The table below gives the band gap and ionisation energy of 16 films that contain oxygen, calculated with HSE06@PBE in GPAW 26.7.0. For the structures themselves, I relied on an earlier relaxation with PBEsol.

| crystal | crystal structure | film | band gap (eV) | ionisation energy (eV) |
|---|---|---|---|---|
| Mg2Pt3O8(0001) | R-3m | 9.7 Å | 3.539 | 8.34 |
| TeO2(001) | P4_32_12 | 9.3 Å | 3.828 | 6.31 |
| TaAlO4(001) | P2/c | 9.8 Å | 4.867 | 8.01 |
| HfO2(100) | P4_2/nmc | 8.9 Å | 4.883 | 6.24 |
| LiSiNO(100) | Pca2_1 | 10.4 Å | 5.101 | 7.02 |
| LiNbO3(11-20) | R-3 | 7.8 Å | 5.699 | 8.18 |
| Al2O3(100) | C2/m | 22.9 Å | 6.157 | 8.15 |
| Ba2ZrO4(001) | I4/mmm | 20.2 Å | 4.184 | 5.01 |
| Li2AlGaO4(010) | C2/m | 7.1 Å | 4.339 | 7.11 |
| CaSb2O6(11-20) | P-31m | 7.9 Å | 3.433 | 8.52 |
| AlHO2(010) | Pnma | 5.7 Å | 6.199 | 8.55 |
| Mg2Zn2Se3O(11-20) | – | 8 Å, O at the surface | 3.231 | 6.37 |
| ZrO2(001) | P4_2/mnm | 8.1 Å | 4.971 | 6.39 |
| MgZn2O3(010) | Imm2 | 19.4 Å | 3.274 | 7.67 |
| YTaO4(100) | P2_1 | 15.3 Å | 4.788 | 7.99 |
| Y3Al3S2O7(11-20) | – | 8 Å, S at the surface | 4.437 | 8.23 |

Across these crystals, the ionisation energy and the band gap vary without any clear relation to each other. At 6.199 eV, the band gap of AlHO2(010) is the largest in the table. That of Mg2Zn2Se3O(11-20), at 3.231 eV, is the smallest.

Although the ionisation energy of TaAlO4(001) and that of Al2O3(100) are almost equal, at 8.01 eV and 8.15 eV, their band gap differs clearly: 4.867 eV against 6.157 eV. Taking separately the 3 crystals that contain magnesium, I find a mean band gap of 3.348 eV, compared with 4.837 eV for the other crystals.